For 15 crystals of two elements, the Young's modulus, mean nearest-neighbour distance and bulk modulus were computed with VASP using revTPSS. The values are collected in the table below.

| crystal | Young's modulus (GPa) | mean nearest-neighbour distance (Å) | bulk modulus (GPa) |
|---|---|---|---|
| BeNi (CsCl type) | 268 | 2.2359 | 197.4 |
| ScN (rock salt) | 392 | 2.2575 | 207.5 |
| CuCl (zinc blende) | 15 | 2.3209 | 56.0 |
| InN (rock salt) | 262 | 2.3385 | 177.9 |
| Si3Ge (P-4m2) | 145 | 2.3715 | 87.5 |
| Si3Sn (P-4m2) | 114 | 2.4373 | 75.3 |
| AlNi (CsCl type) | 211 | 2.4770 | 175.2 |
| Ge3As4 (P-43m) | 76 | 2.4827 | 52.8 |
| InAs (zinc blende) | 65 | 2.6500 | 53.6 |
| RbF (rock salt) | 35 | 2.8451 | 27.6 |
| YAs (rock salt) | 133 | 2.8981 | 79.3 |
| ScBi (rock salt) | 85 | 2.9865 | 63.9 |
| PbSe (rock salt) | 72 | 3.0716 | 52.7 |
| YSb (rock salt) | 94 | 3.0817 | 62.4 |
| PbTe (rock salt) | 63 | 3.2446 | 42.6 |

At the upper end of the bulk modulus values stands ScN with 207.5 GPa. The lower end is held by RbF, with 27.6 GPa. Where the bulk modulus is higher, the Young's modulus is usually higher too. Counter to this trend, the bulk modulus of CuCl (56.0 GPa) is higher than that of PbSe (52.7 GPa), and yet the Young's modulus of CuCl (15 GPa) is lower than that of PbSe (72 GPa).